Below you will find 18 films that contain sulfur. Their minimum direct gap and electron affinity were calculated with HSE06@PBE, and GPAW 26.7.0 was the program used. One detail to keep in mind is that the crystal structures were relaxed with r2SCAN before these calculations were made.

| crystal | crystal structure | film | minimum direct gap (eV) | electron affinity (eV) |
|---|---|---|---|---|
| InAgS2(010) | Pna2_1 | 16.3 Å | 1.926 | 4.62 |
| SnSeS(110) | Imma | 5.3 Å | 1.892 | 4.49 |
| CdBiS2Br(010) | C2/m | 6.0 Å | 1.907 | 4.42 |
| Cd6TeS5(100) | C2 | 18.9 Å | 1.899 | 4.34 |
| CdHgS2(100) | Pca2_1 | 7.2 Å | 2.159 | 4.29 |
| CdS(110) | zinc blende | 10.3 Å | 2.423 | 4.19 |
| ZnHgS2(11-20) | R3m | 5.9 Å | 2.534 | 4.02 |
| MgHg2S3(11-20) | P3m1 | 4.1 Å | 2.753 | 3.80 |
| BaTeS2(100) | P-42_1m | 7.2 Å | 2.394 | 3.66 |
| HgPbS2(11-20) | R3m | 8.2 Å | 2.366 | 3.57 |
| CdPbSeS(11-20) | R3m | 8.1 Å | 2.476 | 3.09 |
| Zn2BeS3(11-20) | P3m1 | 7.3 Å | 4.152 | 2.84 |
| LaHS(100) | P4/nmm | 12.2 Å | 1.701 | 2.56 |
| Na4ZnCdS4(001) | I222 | 10.9 Å | 3.141 | 2.43 |
| Cs2S3(100) | Cmc2_1 | 7.6 Å | 2.749 | 2.04 |
| BaNa2S2(11-20) | P-3m1 | 13.6 Å | 3.451 | 1.70 |
| LaSO(110) | Cmce | 5.4 Å | 3.273 | 1.41 |
| K2S(111) | antifluorite | 12.7 Å | 3.057 | 1.00 |

Next, compare minimum direct gap and electron affinity. In this table, a larger minimum direct gap usually goes along with a smaller electron affinity. Looking closely, CdS(110) and LaHS(100) do not fit the pattern. The minimum direct gap is 2.423 eV for CdS(110) and 1.701 eV for LaHS(100), while the electron affinity is 4.19 eV for CdS(110) and 2.56 eV for LaHS(100), so the electron affinity of CdS(110) is larger. A second exception appears when we compare Zn2BeS3(11-20) with K2S(111). Of the two, Zn2BeS3(11-20) has the larger minimum direct gap (4.152 eV against 3.057 eV), yet its electron affinity is larger than that of K2S(111) (2.84 eV against 1.00 eV).